The values in this table were calculated, not taken from elsewhere: volume per atom and maximum atomic spin moment for 19 crystals of three elements, from PBE+U runs in VASP. The mean atomic mass was derived from the formula rather than from the runs.

\begin{tabular}{lrrrr}
\hline
crystal & structure & mean atomic mass (u) & volume per atom (Å³) & max. spin moment of an atom (μB) \\
\hline
RbV8O16 & P-1 & 30 & 12.3 & 1.49 \\
V7BiO12 & Cm & 38 & 11.2 & 2.01 \\
Na2CrF6 & P-3 & 24 & 13.9 & 2.02 \\
CoAg6O4 & P6\_3mc & 70 & 14.4 & 2.60 \\
NaCrO2 & R-3m & 27 & 10.7 & 2.97 \\
K2Fe2O3 & I2\_13 & 34 & 21.0 & 3.65 \\
Li6FeO4 & P1 & 15 & 9.7 & 3.65 \\
TiFeO3 & R-3 & 30 & 10.9 & 3.74 \\
EuCo9Si2 & I4\_1/amd & 62 & 12.4 & 6.67 \\
Eu3MoC7 & Cmcm & 58 & 15.3 & 6.72 \\
LiEuGe2 & Pnma & 76 & 22.6 & 6.73 \\
Eu6Zn23Si & Fm-3m & 81 & 19.6 & 6.73 \\
EuIBr & Pnma & 120 & 33.9 & 6.74 \\
Eu3In3Bi4 & I-43d & 164 & 34.1 & 6.77 \\
Gd2Ni17Si9 & Fmmm & 56 & 12.4 & 6.89 \\
GdPt2Rh2 & Fddd & 151 & 19.3 & 6.89 \\
GdCo12Si6 & R-3m & 54 & 12.6 & 6.95 \\
Gd3Al2P4 & C2/c & 72 & 21.4 & 6.99 \\
Gd5Pb3C & P-6c2 & 158 & 27.3 & 7.11 \\
\hline
\end{tabular}

Crystals with a larger volume per atom mostly had a higher mean atomic mass as well. This did not hold for Na2CrF6 compared with V7BiO12. With a larger volume per atom of 13.9 Å³ against 11.2 Å³, Na2CrF6 still had a lower mean atomic mass, 24 u against 38 u. Eu6Zn23Si and GdPt2Rh2 had nearly the same volume per atom (19.6 Å³ and 19.3 Å³) but clearly different mean atomic mass: 81 u against 151 u.